Calculated mean nearest-neighbour distance and density of crystals of space group Pmn2_1

Calculations with SevenNet-l3i5+D3(BJ) in SevenNet gave the mean nearest-neighbour distance and density listed here for 11 crystals of space group Pmn2_1. The mean atomic mass is not a calculated result but follows from the formula.

| crystal | mean atomic mass (u) | mean nearest-neighbour distance (Å) | density (g/cm³) |
|---|---|---|---|
| MgZn3S4 | 43.59 | 2.3445 | 3.59 |
| AlInP2 | 50.94 | 2.4039 | 3.72 |
| HfTiO4 | 48.39 | 1.8914 | 4.28 |
| AlBAs2 | 46.91 | 2.1755 | 4.45 |
| GaAlAs2 | 61.64 | 2.4562 | 4.46 |
| Ag3PS4 | 60.35 | 2.2258 | 4.76 |
| InAlSb2 | 96.33 | 2.7011 | 5.03 |
| Sb4Se3S3 | 82.01 | 2.6051 | 5.42 |
| HfMoO5 | 50.63 | 1.8961 | 5.79 |
| Bi2PICl2 | 107.79 | 2.7608 | 5.83 |
| AgBiPCl | 95.82 | 2.5748 | 6.96 |

Bi2PICl2 has the largest mean nearest-neighbour distance, 2.7608 Å, while HfTiO4 has the smallest, 1.8914 Å. Crystals with a larger mean nearest-neighbour distance mostly have a higher mean atomic mass as well. MgZn3S4 departs from this pattern relative to HfMoO5. Its mean nearest-neighbour distance is larger, 2.3445 Å against 1.8961 Å, while its mean atomic mass is lower, 43.59 u against 50.63 u.